Electronic permittivity, static permittivity and band gap of selected crystals that contain strontium

Below are 8 crystals that contain strontium with their electronic permittivity, static permittivity and band gap. The values come from PBEsol calculations in the unnamed plane-wave code.

| crystal | structure | electronic relative permittivity | static relative permittivity | band gap (eV) |
|---|---|---|---|---|
| SrF2 | fluorite | 2.29 | 7 | 6.90 |
| BaSrPbF6 | P3m1 | 2.69 | 16 | 4.77 |
| SrZrO3 | I4/mcm | 4.67 | 53 | 3.71 |
| Sr2SnO4 | Cmce | 4.00 | 23 | 2.99 |
| SrO2 | I4/mmm | 3.37 | 15 | 2.75 |
| SrC2 | C2/m | 3.70 | 9 | 2.26 |
| SrCu2O2 | I4_1/amd | 6.27 | 15 | 1.73 |
| SrTe | rock salt | 6.21 | 12 | 1.57 |

Where the band gap is larger, the electronic permittivity is mostly lower. Compare SrZrO3 with SrO2: the band gap is 3.71 eV and 2.75 eV respectively, so SrZrO3 has the larger band gap, yet its electronic permittivity is higher (4.67 against 3.37). At 6.90 eV, the band gap of SrF2 is the largest in the table. That of SrTe, 1.57 eV, is the smallest.